### Results for films that contain oxygen: minimum direct gap and ionisation energy

Below are minimum direct gap and ionisation energy for 7 films that contain oxygen. These are calculated values, obtained with PBE+U in SIESTA 5.4.2. Relaxation of the structures was done earlier with PBEsol, not with the method used here.

| crystal | crystal structure | film | minimum direct gap (eV) | ionisation energy (eV) |
|---|---|---|---|---|
| LiCoO2(11-20) | P6_3mc | 7.0 Å | 0.53 | 4.7 |
| ScIn2Cu3O6(010) | C2/m | 14.8 Å | 0.85 | 4.4 |
| NaCoO2(11-20) | R-3m | 5.8 Å | 0.96 | 3.5 |
| TiO2(001) | – | 12 Å, O at the surface | 2.20 | 5.7 |
| Sr2ZrTiO6(100) | I4/m | 11.2 Å | 3.25 | 5.9 |
| Sr2HfTiO6(100) | I4/m | 11.2 Å | 3.28 | 6.0 |
| ZrTiO4(100) | Pmn2_1 | 5.8 Å | 4.33 | 7.3 |

Crystals with a higher ionisation energy mostly have a larger minimum direct gap as well. Compare LiCoO2(11-20) with NaCoO2(11-20). The ionisation energy is 4.7 eV for LiCoO2(11-20) and 3.5 eV for NaCoO2(11-20). The minimum direct gap is 0.53 eV for LiCoO2(11-20) and 0.96 eV for NaCoO2(11-20), so LiCoO2(11-20) has the smaller minimum direct gap despite its higher ionisation energy. ZrTiO4(100) and NaCoO2(11-20) mark the two ends of the ionisation energy range. The value is 7.3 eV for ZrTiO4(100) and 3.5 eV for NaCoO2(11-20). Of the crystals listed, 4 contain titanium. Their mean ionisation energy is 6.2 eV, against 4.2 eV for the others.